In this table you will find 9 crystals of four elements. I computed their transverse speed of sound, formation energy, bulk modulus and shear modulus with SevenNet-l3i5, running SevenNet.

```
crystal	structure	transverse speed of sound (km/s)	formation energy (eV/atom)	bulk modulus (GPa)	shear modulus (GPa)
Li4Al3GaO8	P1	4.19	-2.5669	89	52.56
LiAl4Cu3O8	C2	3.06	-2.1068	89	35.83
HfTi4CrN6	P3m1	3.46	-1.5222	225	85.47
Ti3VCN3	P4mm	5.16	-1.3786	281	143.60
Al4Co2RhRu	I4/mmm	3.41	-0.7717	202	81.78
ZrNbSiC	R3m	3.65	-0.7072	169	81.84
Zn3CdSe3S	R3m	1.96	-0.6984	56	18.99
CoNiSiGe	Pmm2	2.49	-0.3081	166	45.72
FeNiPdPt	Pmmm	2.19	-0.1415	172	60.15
```

If we sort the table by formation energy, Li4Al3GaO8 comes at one end with -2.5669 eV/atom and FeNiPdPt at the other with -0.1415 eV/atom. Where the formation energy is higher, the transverse speed of sound is mostly lower. Not every pair fits. For ZrNbSiC and LiAl4Cu3O8 the formation energy is -0.7072 eV/atom and -2.1068 eV/atom, the transverse speed of sound 3.65 km/s and 3.06 km/s, so ZrNbSiC has the higher transverse speed of sound in spite of its higher formation energy. With -0.7072 eV/atom and -0.6984 eV/atom, ZrNbSiC and Zn3CdSe3S are almost equal in formation energy. Their transverse speed of sound, however, is 3.65 km/s and 1.96 km/s.